We calculated the mean nearest-neighbour distance and work function of 18 films with (11-20) faces with PBE, using GPAW 26.7.0. The table shows the results.

```
crystal          crystal structure                     film  mean nearest-neighbour distance (Å)  work function (eV)
AlBAs2(11-20)                  R3m                    5.6 Å                                2.163               4.989
CrSi(11-20)               P6_3/mmc                    8.3 Å                                2.337               4.799
As(11-20)                     R-3m                    5.7 Å                                2.390               4.728
InAgAu3(11-20)                P3m1                    4.6 Å                                2.814               4.724
Ge2SnPb(11-20)                 R3m                    6.7 Å                                2.747               4.648
Ni2AsI(11-20)                P-6m2                    7.5 Å                                2.409               4.612
WN(11-20)                        –    7 Å, W at the surface                                2.140               4.519
InCuAuSb(11-20)               P3m1                    4.3 Å                                2.638               4.367
HgSbTe2(11-20)               P-6m2                    5.2 Å                                2.787               4.259
TaP(11-20)                 WC type                    8.3 Å                                2.498               4.176
GeSn2C(11-20)                 P3m1                    5.9 Å                                2.198               4.099
TaNbC2(11-20)                 R-3m                    4.8 Å                                2.176               4.083
ScTaC2(11-20)                 R-3m                    4.8 Å                                2.171               3.894
ZrTe(11-20)              NiAs type                    5.6 Å                                2.841               3.693
Hf(11-20)                        –  10 Å, Hf at the surface                                3.036               3.182
KTiS2(11-20)                  R-3m                    7.3 Å                                2.571               2.942
Y2C(11-20)                    R-3m                    5.4 Å                                2.312               2.917
K2Ge2CS(11-20)                P3m1                    5.2 Å                                2.392               1.500
```

The largest work function belongs to AlBAs2(11-20), at 4.989 eV, while K2Ge2CS(11-20) has the smallest, at 1.500 eV. No clear connection between the mean nearest-neighbour distance and the work function can be seen in this table.